Density of states near the Fermi level and substitution energy in gallium-doped crystals

Below are density of states near the Fermi level and substitution energy for 17 gallium-doped crystals. All values come from PBE calculations run in VASP 6.6.1.

```
crystal,crystal structure,defect,DOS within 0.4 eV of the Fermi level (states/eV per atom),substitution energy (eV)
LiPdPt6,P4/mmm,"Ga-doped, cell of 32 atoms",1.1,0.0
Fe3CoNi2,Pmmm,"Ga-doped, cell of 36 atoms",1.0,-0.4
Hf3Sb,P6_3/mmc,"Ga-doped, cell of 24 atoms",0.9,0.0
BeCo,CsCl type,"Ga-doped, cell of 32 atoms",0.9,0.4
Ti6Sn2B,P-62m,"Ga-doped, cell of 27 atoms",0.9,0.1
Mo3Si,Pm-3n,"Ga-doped, cell of 32 atoms",0.5,0.6
Mg6HgSn,P4/mmm,"Ga-doped, cell of 32 atoms",0.4,0.2
TiTaSi4,Amm2,"Ga-doped, cell of 30 atoms",0.4,-0.1
Zn2Al5,C2/m,"Ga-doped, +1.5% biaxial strain in the (001) plane, cell of 35 atoms",0.4,0.0
Sc6In2CN,Fm-3m,"Ga-doped, cell of 40 atoms",0.3,-0.1
Al2Cu2Ag,R3m,"Ga-doped, cell of 35 atoms",0.3,0.2
PdPtSiGe,P2_1/m,"Ga-doped, cell of 32 atoms",0.3,-0.5
NbAl10Mo,R-3,"Ga-doped, cell of 48 atoms",0.2,0.3
Si2GeC,Pmm2,"Ga-doped, cell of 32 atoms",0.2,-0.2
CaZn2Sb2,P-3m1,"Ga-doped, cell of 30 atoms",0.1,0.5
Cd3Se2S,P-3m1,"Ga-doped, cell of 24 atoms",0.1,0.0
Si8GeC7,Pm,"Ga-doped, cell of 32 atoms",0.0,-0.2
```

Knowing the density of states near the Fermi level of a crystal in this table says little about its substitution energy. Only neutral defects are considered, and the reference for exchanged atoms is the pure elements.